The table lists electron affinity and band gap for 7 films that contain scandium. All values were calculated with RPBE in SIESTA. The crystal structures were relaxed beforehand with PBE.

| crystal | crystal structure | film | electron affinity (eV) | band gap (eV) |
|---|---|---|---|---|
| Na3ScCl6(010) | P2_1/c | 14.4 Å | 3.44 | 3.274 |
| Sc2TiSiO7(010) | Cm | 13.2 Å | 2.26 | 3.705 |
| Sc2AlN3(001) | I4/mmm | 13.1 Å | 2.48 | 0.200 |
| YSc2N3(010) | C2/m | 14.8 Å | 2.09 | 0.154 |
| ScTaO4(001) | P2/c | 7.7 Å | 3.19 | 2.995 |
| ScAl3Ga2N6(010) | C2/m | 8.9 Å | 4.45 | 0.294 |
| ScAlO3(001) | C2/m | 12.8 Å | 1.96 | 3.834 |

In this table, electron affinity and band gap show no clear relation. 3.834 eV for ScAlO3(001) is the largest band gap listed. The smallest is 0.154 eV, for YSc2N3(010).